Density, lattice parameter a, band gap and formation energy of crystals of space group P-3m1

We calculated the density, lattice parameter a, band gap and formation energy of 8 crystals of space group P-3m1 with PBE+D3, using CP2K, and the results are collected in the table.

\begin{tabular}{lrrrr}
\hline
crystal & density (g/cm³) & a (Å) & band gap (eV) & formation energy (eV/atom) \\
\hline
Li2GaInO4 & 4.4 & 3.167 & 2.04 & -1.73 \\
Li2AuCl3 & 4.8 & 3.654 & 1.35 & -1.23 \\
LiGaS2 & 3.6 & 3.538 & 1.42 & -1.03 \\
LiGaSe2 & 5.1 & 3.750 & 0.60 & -0.82 \\
GaInS2 & 4.2 & 3.750 & 0.91 & -0.66 \\
In2SeS & 5.0 & 3.991 & 0.43 & -0.59 \\
BiTe & 8.0 & 4.490 & 0.00 & -0.24 \\
GeSnSe4 & 5.7 & 3.838 & 0.00 & -0.22 \\
\hline
\end{tabular}

As a rule, though not a strict one, the crystals with a larger band gap are those with a lower formation energy. LiGaS2 does not fit this tendency: its band gap is larger than that of Li2AuCl3 (1.42 eV against 1.35 eV), yet its formation energy is higher (-1.03 eV/atom against -1.23 eV/atom). The 4 crystals that contain lithium have a mean formation energy of -1.20 eV/atom, the others one of -0.43 eV/atom. The highest formation energy in the table belongs to GeSnSe4, at -0.22 eV/atom, and the lowest to Li2GaInO4, at -1.73 eV/atom.